Calculated values of formation energy, effective electron mass and minimum direct gap are given for 8 crystals of space group Pc. The calculations used PBE in CP2K. The mean atomic mass is not a calculated result but follows from the formula.

| crystal | mean atomic mass (u) | formation energy (eV/atom) | electron mass (mₑ) | minimum direct gap (eV) |
|---|---|---|---|---|
| Cd2SiSnN4 | 53.5 | -0.085 | 0.1 | 0.7 |
| Zn2SiSnN4 | 41.7 | -0.302 | 0.2 | 1.4 |
| TaAsP4O10 | 33.7 | -1.633 | 1.7 | 2.0 |
| TaSbP4O10 | 36.7 | -1.635 | 2.2 | 1.6 |
| TaBiP4O10 | 42.1 | -1.661 | 1.9 | 1.4 |
| WSnO5 | 54.6 | -1.711 | 0.5 | 1.1 |
| ZrWN2O2 | 55.8 | -1.751 | 0.9 | 1.3 |
| ZrSnO4 | 45.7 | -2.383 | 0.5 | 2.8 |

Values of minimum direct gap range from 0.7 eV for Cd2SiSnN4 to 2.8 eV for ZrSnO4. The mean atomic mass and the minimum direct gap broadly run in opposite directions: crystals with a higher mean atomic mass generally have a smaller minimum direct gap. For ZrWN2O2 and Cd2SiSnN4 the order is different: ZrWN2O2 has the higher mean atomic mass (55.8 u versus 53.5 u), while its minimum direct gap (1.3 eV) is larger than that of Cd2SiSnN4 (0.7 eV). ZrSnO4 and Zn2SiSnN4 also run against the tendency. The mean atomic mass of ZrSnO4 is higher (45.7 u versus 41.7 u), but its minimum direct gap is larger than that of Zn2SiSnN4 (2.8 eV versus 1.4 eV). Down one group of the periodic table, the minimum direct gap decreases step by step: TaAsP4O10 2.0 eV, TaSbP4O10 1.6 eV, TaBiP4O10 1.4 eV. Averaged over the 3 crystals that contain nitrogen, the minimum direct gap is 1.1 eV. The remaining crystals average 1.8 eV.